Lithium-doped crystals: density of states near the Fermi level, distance to the site's neighbours and substitution energy

This entry collects 21 lithium-doped crystals. For each one, the density of states near the Fermi level, distance to the site's neighbours and substitution energy were calculated with PBEsol, and the runs were done in VASP.

| crystal | crystal structure | defect | DOS within 0.4 eV of the Fermi level (states/eV per atom) | mean distance to neighbours (Å) | substitution energy (eV) |
|---|---|---|---|---|---|
| Ti6AuIr | Pm-3 | Li-doped, cell of 32 atoms | 1.2 | 2.83 | 3.1 |
| YAlNi | P-62m | Li-doped, cell of 27 atoms | 0.7 | 2.88 | 1.3 |
| Al4Ni3Cu | P4/mmm | Li-doped, cell of 32 atoms | 0.3 | 2.58 | 1.1 |
| MgGePb2N4 | I-4 | Li-doped, cell of 32 atoms | 0.2 | 2.08 | 1.0 |
| Al4CuRh | I422 | Li-doped, cell of 24 atoms | 0.4 | 2.58 | 0.6 |
| TiAl4Cu | Cmmm | Li-doped, cell of 24 atoms | 0.5 | 2.64 | 0.6 |
| MgScB4 | Pmmm | Li-doped, cell of 24 atoms | 0.2 | 2.49 | 0.4 |
| LaMgNi4 | F-43m | Li-doped, cell of 24 atoms | 0.8 | 2.94 | 0.2 |
| Al2Cu | P-3m1 | Li-doped, +2% biaxial strain in the (0001) plane, cell of 27 atoms | 0.3 | 2.74 | 0.1 |
| TiAg | P4/nmm | Li-doped, cell of 32 atoms | 0.6 | 2.88 | 0.0 |
| Mg | fcc | Li-doped, cell of 27 atoms | 0.5 | 3.15 | −0.1 |
| Mg5Zn | P2/m | Li-doped, cell of 24 atoms | 0.4 | 3.04 | −0.1 |
| Pd6Si2Ge | P-62m | Li-doped, cell of 27 atoms | 0.2 | 2.78 | −0.2 |
| Na2Ti2Sb2O | I4/mmm | Li-doped, cell of 35 atoms | 0.5 | 2.78 | −0.2 |
| CdO | rock salt | Li-doped, cell of 32 atoms | 0.4 | 2.34 | −0.2 |
| Zn2C | rutile | Li-doped, cell of 24 atoms | 0.1 | 2.19 | −0.6 |
| Al5Cd2 | I4/mmm | Li-doped, cell of 35 atoms | 0.4 | 2.91 | −0.9 |
| ZnNi2O4 | I4_1/a | Li-doped, cell of 28 atoms | 0.5 | 1.97 | −0.9 |
| Cu3Se2 | P-42_1m | Li-doped, cell of 30 atoms | 0.6 | 2.55 | −1.4 |
| Pt | fcc | Li-doped, cell of 27 atoms | 1.3 | 2.72 | −1.7 |
| CdSnB4 | Pmmm | Li-doped, cell of 24 atoms | 0.3 | 2.64 | −1.7 |

Li-doped Al4CuRh and Li-doped Cu3Se2 have nearly the same distance to the site's neighbours (2.58 Å and 2.55 Å), but their substitution energies differ clearly: 0.6 eV against −1.4 eV. The substitution energy does not appear to depend in any clear way on the distance to the site's neighbours for these crystals. The 3 crystals that contain cadmium have a mean substitution energy of −0.9 eV. The others average 0.2 eV.

Defect energies are given for neutral defects, with atoms exchanged with the pure elements.